Calculations with rSCAN, performed in VASP, provide the formation energy, volume per atom and band gap of the 9 crystals of space group C2/m gathered in the following table.

| crystal | formation energy (eV/atom) | volume per atom (Å³) | band gap (eV) |
|---|---|---|---|
| Na2AlGaO4 | -2.469 | 9.75 | 4.715 |
| Mg2SiGeO6 | -2.570 | 8.58 | 4.469 |
| MgTa2O6 | -3.095 | 12.31 | 4.929 |
| Mg2Ge3 | 0.086 | 19.18 | 0.000 |
| GaInO3 | -1.903 | 11.54 | 2.100 |
| ScInO3 | -2.807 | 12.65 | 3.538 |
| YSc6InN8 | -1.869 | 11.99 | 0.778 |
| Li2AlGaO4 | -2.624 | 8.38 | 5.674 |
| Pb2SeS | -0.684 | 27.78 | 0.644 |

The highest formation energy in the table belongs to Mg2Ge3 (0.086 eV/atom), and the lowest to MgTa2O6 (-3.095 eV/atom). The formation energy and the band gap broadly move in opposite directions: where the formation energy is higher, the band gap is usually smaller. Among the departures from this tendency is Na2AlGaO4. Its formation energy of -2.469 eV/atom exceeds the -2.807 eV/atom of ScInO3, whereas its band gap (4.715 eV) is larger than the 3.538 eV found for ScInO3.